# Calculated band gap and density for crystals that contain caesium

We calculated band gap and density for 12 crystals that contain caesium. The runs used r2SCAN in GPAW 26.7.0. Results are in the table. The calculations do not give the mean atomic mass. The formula fixes it.

| crystal | band gap (eV) | density (g/cm³) | mean atomic mass (u) |
|---|---|---|---|
| Cs2NaAlH6 (Fm-3m) | 2.74 | 3.377 | 32 |
| Cs3ScCl6 (Fm-3m) | 4.64 | 2.931 | 66 |
| CsGeCl3 (cubic perovskite) | 0.94 | 3.577 | 62 |
| CsBr (P6_3/mmc) | 4.67 | 2.900 | 106 |
| CsKSiF6 (F-43m) | 8.05 | 3.282 | 35 |
| Cs2BrF (Heusler) | 5.53 | 4.478 | 91 |
| CsZn4Bi2As (P4/mmm) | 0.00 | 6.727 | 111 |
| Cs3KNa4Se4 (P-43m) | 1.96 | 3.053 | 70 |
| Cs4Si3Se3 (Fmm2) | 0.00 | 3.702 | 85 |
| CsSnI2Br (Pmmm) | 1.81 | 4.391 | 117 |
| Cs2AgSbI6 (Fm-3m) | 0.60 | 4.774 | 126 |
| Cs2InAuI6 (P4/mmm) | 0.00 | 5.277 | 134 |

The density ranges from 2.900 g/cm³ for CsBr to 6.727 g/cm³ for CsZn4Bi2As. In most cases, a higher density goes with a smaller band gap. The trend fails for Cs2BrF and Cs3KNa4Se4. Of the two, Cs2BrF has the higher density, at 4.478 g/cm³ against 3.053 g/cm³. Yet its band gap of 5.53 eV is larger than the 1.96 eV of Cs3KNa4Se4. Compare Cs2BrF and CsSnI2Br. Density: 4.478 g/cm³ and 4.391 g/cm³, almost equal. Band gap: 5.53 eV and 1.81 eV, clearly apart. The 3 crystals that contain iodine have a mean density of 4.814 g/cm³. The others average 3.781 g/cm³.

Not every crystal here is known to be possible to make. Some exist only on paper. Calculations of this kind do not settle that.